For 8 crystals of space group Pm that contain bromine, the band gap, density and mean nearest-neighbour distance were calculated with PBE using VASP, and the results are given in the following table.

| crystal | band gap (eV) | density (g/cm³) | mean nearest-neighbour distance (Å) |
|---|---|---|---|
| Cs2LiSbI5Br | 0.000 | 4.02 | 3.090 |
| Li8H6BrClO6 | 4.611 | 1.73 | 1.467 |
| Na2SbH2Br | 0.344 | 3.05 | 2.250 |
| Cs3TlPb4Br12 | 2.821 | 5.03 | 3.130 |
| Cs2SnPbBr3Cl3 | 1.428 | 4.04 | 3.022 |
| CsTl3Pb4Br12 | 2.694 | 5.49 | 3.083 |
| Cs2LiSbI4Br2 | 0.495 | 3.92 | 2.943 |
| Ce2Br3Cl3 | 0.000 | 4.47 | 2.963 |

Across these crystals, the mean nearest-neighbour distance varied without any evident pattern with respect to the band gap. The 3 crystals that contain antimony had a mean band gap of 0.280 eV, compared with 2.311 eV for the others.

With PBE, band gaps generally come out smaller than those found by measurement.